The maximum atomic spin moment and formation energy of 10 crystals that contain beryllium were calculated with PBEsol, using GPAW 26.7.0, and are collected in the table. The mean atomic mass requires no calculation, since it is fixed by the chemical formula.

```
crystal,structure,max. spin moment of an atom (μB),mean atomic mass (u),formation energy (eV/atom)
MnBe3AgAu3,R3,3.60,97.59,-0.013
MnBe3CdAu3,R3,3.55,98.16,0.012
MnBeSeS,Pmm2,4.13,43.75,-0.553
LiMnBe3Au3,R3,3.49,84.98,-0.096
MnBe2Co,Heusler,2.55,32.97,-0.230
BeCoNiGe,F-43m,0.51,49.82,-0.334
VBe12,I4/mmm,0.31,12.24,-0.096
CrBe2Co,Heusler,2.02,32.24,-0.054
MnBe12,I4/mmm,1.59,12.54,-0.052
MnBe3Au3Hg,R3,3.60,109.18,0.032
```

The smallest maximum atomic spin moment in the table is that of VBe12 (0.31 μB), and the largest maximum atomic spin moment is that of MnBeSeS (4.13 μB). Crystals with a higher mean atomic mass tend to have a larger maximum atomic spin moment. The tendency does not hold for MnBe3CdAu3 relative to MnBeSeS: with 98.16 u against 43.75 u, MnBe3CdAu3 has the higher mean atomic mass, but its maximum atomic spin moment of 3.55 μB is smaller than that of MnBeSeS, 4.13 μB. BeCoNiGe and MnBe2Co do not follow the tendency either. The mean atomic mass of BeCoNiGe (49.82 u) is higher than that of MnBe2Co (32.97 u), and the maximum atomic spin moment of BeCoNiGe (0.51 μB) is nevertheless smaller than that of MnBe2Co (2.55 μB). The mean maximum atomic spin moment is 3.22 μB among the 7 crystals that contain manganese and 0.95 μB among the remainder.